The bulk modulus and volume per atom of crystals of space group Cm

For 16 crystals of space group Cm, we calculated the bulk modulus and volume per atom with PET-OMat-S, using UPET 0.3.1, and gathered the results in the table.

| crystal | bulk modulus (GPa) | volume per atom (Å³) |
|---|---|---|
| HfNb5C5 | 221.50 | 12.60 |
| TiTa3Nb2C3 | 212.43 | 13.93 |
| Ni2PdPt2 | 203.10 | 13.76 |
| CoRu | 193.28 | 12.27 |
| Al6Ni3PtRu2 | 174.43 | 13.00 |
| CoCu5Pt | 160.07 | 12.35 |
| YInN2 | 149.97 | 13.89 |
| Pd8Si5Ge3 | 134.00 | 15.67 |
| Al2GaB3As6 | 87.33 | 18.45 |
| GaInAsN | 79.70 | 19.47 |
| Si7Ge8C | 77.15 | 20.38 |
| In5AsP3N | 61.65 | 24.57 |
| Si4GeSn3 | 56.46 | 26.18 |
| Zn5HgTe5S | 42.83 | 29.01 |
| GaIn7Sb7N | 38.21 | 32.43 |
| Cd6Te5S | 36.62 | 34.50 |

Here bulk modulus and volume per atom pull in opposite directions. Where the bulk modulus is higher, the volume per atom is usually smaller. Compare TiTa3Nb2C3 with CoCu5Pt. TiTa3Nb2C3 has a higher bulk modulus, 212.43 GPa against 160.07 GPa, and still its volume per atom, at 13.93 Å³, is larger than that of CoCu5Pt, at 12.35 Å³. The 3 crystals that contain platinum have a mean volume per atom of 13.04 Å³, compared with 21.03 Å³ for the rest. Of all the crystals here, Cd6Te5S has the largest volume per atom (34.50 Å³) and CoRu the smallest (12.27 Å³).